Calculations with PET-OMAD-S in UPET 0.3.1 supply the longitudinal speed of sound, elastic constant C33 and Debye temperature of 11 crystals of space group P3m1, which the following table sets side by side.

```
crystal	longitudinal speed of sound (km/s)	C33 (GPa)	elastic Debye temperature (K)
CaMgTe2	3.1	42.57	117.91
BaGaGeH	3.9	56.67	279.46
Cd2TeS	3.4	80.07	161.36
AlIn2Sb2P	4.1	95.69	236.67
Al3Ga3Sb5P	4.3	102.31	264.65
In3AsP2	4.4	112.70	265.87
Al3SbAs2	5.2	121.42	327.95
GaIn4As3N8	5.0	194.49	280.73
ScGa3In2N6	6.3	276.20	467.36
TiWC	5.8	410.15	441.25
Al2Ga3BN6	7.9	444.14	599.63
```

Between CaMgTe2, at 42.57 GPa, and Al2Ga3BN6, at 444.14 GPa, lie the elastic constants C33 of all the other crystals. Crystals with a higher longitudinal speed of sound mostly have a higher elastic constant C33 as well. The trend does not hold for BaGaGeH and Cd2TeS. The longitudinal speed of sound of BaGaGeH (3.9 km/s) exceeds that of Cd2TeS (3.4 km/s), while the elastic constant C33 of BaGaGeH (56.67 GPa) is lower than the 80.07 GPa of Cd2TeS. Split the table in two: 3 crystals contain nitrogen and average an elastic constant C33 of 304.94 GPa, and the remaining ones average 127.70 GPa.